## Titanium-doped crystals that contain carbon: substitution energy, change in volume per atom and distance to the site's neighbours

The table lists the substitution energy, change in volume per atom and distance to the site's neighbours of 16 titanium-doped crystals that contain carbon, calculated with PET-OMat-S in UPET 0.3.1.

| crystal | crystal structure | defect | substitution energy (eV) | change in volume (%) | mean distance to neighbours (Å) |
|---|---|---|---|---|---|
| YC2 | Immm | Ti-doped, +1% biaxial strain in the (100) plane, cell of 24 atoms | 2.03 | -2.2 | 2.52 |
| ZrC | rock salt | Ti-doped, cell of 32 atoms | 0.57 | -1.2 | 2.30 |
| Zr3HfC4 | Cmmm | Ti-doped, −2.4% biaxial strain in the (110) plane, cell of 32 atoms | 0.47 | -0.5 | 2.27 |
| ZrHfC2 | P4/mmm | Ti-doped, cell of 32 atoms | 0.45 | -1.3 | 2.28 |
| ZrHf2BC2 | P3m1 | Ti-doped, cell of 24 atoms | 0.38 | -1.7 | 2.32 |
| HfNbC2 | Pmmm | Ti-doped, +0.8% biaxial strain in the (100) plane, cell of 32 atoms | 0.37 | -0.6 | 2.25 |
| Zr4WC5 | R-3m | Ti-doped, cell of 40 atoms | 0.28 | -0.8 | 2.26 |
| ZrNb2CN2 | Immm | Ti-doped, cell of 30 atoms | 0.17 | -1.3 | 2.21 |
| Zr2TaC2N | I4/mmm | Ti-doped, cell of 30 atoms | 0.16 | -1.3 | 2.26 |
| Ta3CN2 | Amm2 | Ti-doped, cell of 36 atoms | -0.35 | -0.4 | 2.18 |
| TaSiC2 | P3m1 | Ti-doped, +1.5% biaxial strain in the (0001) plane, cell of 32 atoms | -0.70 | -0.4 | 2.07 |
| TaNbC2 | P-6m2 | Ti-doped, cell of 32 atoms | -0.76 | -0.6 | 2.13 |
| NbC | I4/mmm | Ti-doped, +0.75% biaxial strain in the (001) plane, cell of 32 atoms | -0.92 | -0.3 | 2.22 |
| TaNb2C3 | P-3m1 | Ti-doped, cell of 24 atoms | -0.95 | -0.8 | 2.22 |
| W2C | P-31m | Ti-doped, cell of 27 atoms | -1.70 | -0.1 | 2.12 |
| Nb2W2CN3 | Pm | Ti-doped, cell of 24 atoms | -2.23 | -0.4 | 2.23 |

Of all entries, Ti-doped YC2 has the highest substitution energy (2.03 eV) and Ti-doped Nb2W2CN3 the lowest substitution energy (-2.23 eV). Crystals with a larger distance to the site's neighbours mostly have a higher substitution energy as well. Ti-doped Nb2W2CN3 goes against this: its distance to the site's neighbours is larger than that of Ti-doped TaSiC2 (2.23 Å against 2.07 Å), yet its substitution energy is lower (-2.23 eV against -0.70 eV). Ti-doped NbC also deviates. Its distance to the site's neighbours of 2.22 Å is larger than the 2.18 Å of Ti-doped Ta3CN2, but its substitution energy of -0.92 eV is lower than the -0.35 eV of Ti-doped Ta3CN2. Crystals that contain tungsten (3 in the table) average -1.22 eV in substitution energy, the rest 0.07 eV. Only neutral defects are considered, and the pure elements serve as the source and sink for exchanged atoms.